We calculated the maximum atomic spin moment, surface energy and density of states near the Fermi level of 13 films with (11-20) faces with PBEsol, using GPAW. The results are given in the table.

| crystal | crystal structure | film | max. spin moment of an atom (μB) | surface energy (J/m²) | DOS within 0.2 eV of the Fermi level (states/eV per atom) |
|---|---|---|---|---|---|
| MnZnO2(11-20) | P-6m2 | 7.1 Å | 4.28 | 0.872 | 0.15 |
| ZnCrTe2(11-20) | R-3m | 3.9 Å | 3.39 | 0.476 | 0.40 |
| Mn2BiAs(11-20) | P-6m2 | 7.6 Å | 3.16 | 0.975 | 0.56 |
| CaMn2P2(11-20) | P-3m1 | 7.5 Å | 2.54 | 1.405 | 0.58 |
| CaMn2Sb2(11-20) | P-3m1 | 4.2 Å | 3.34 | 0.698 | 0.78 |
| FePd(11-20) | R-3m | 8.0 Å | 2.99 | 2.031 | 0.86 |
| ZnCo(11-20) | WC type | 5.1 Å | 1.60 | 1.818 | 0.91 |
| Fe2AsI(11-20) | P-6m2 | 3.7 Å | 2.32 | 0.778 | 1.02 |
| FeNi(11-20) | R-3m | 8.7 Å | 2.87 | 2.657 | 1.06 |
| CoAg(11-20) | WC type | 6.7 Å | 1.79 | 1.339 | 1.14 |
| CoPt(11-20) | R-3m | 5.3 Å | 2.00 | 2.368 | 1.26 |
| CoNi(11-20) | WC type | 7.3 Å | 1.92 | 2.937 | 1.42 |
| NiPd(11-20) | R-3m | 9.3 Å | 0.92 | 2.062 | 1.60 |

The maximum atomic spin moment is largest for MnZnO2(11-20) and smallest for NiPd(11-20). Crystals with a larger maximum atomic spin moment mostly have a lower density of states near the Fermi level. For CoPt(11-20) and ZnCo(11-20) the order is not as expected. CoPt(11-20) has a larger maximum atomic spin moment (2.00 μB against 1.60 μB) and a higher density of states near the Fermi level (1.26 states/eV per atom against 0.91 states/eV per atom). FePd(11-20) and CaMn2P2(11-20) likewise depart from the trend. Of the two, FePd(11-20) has the larger maximum atomic spin moment (2.99 μB and 2.54 μB). The density of states near the Fermi level of FePd(11-20) (0.86 states/eV per atom) is nonetheless higher than that of CaMn2P2(11-20) (0.58 states/eV per atom).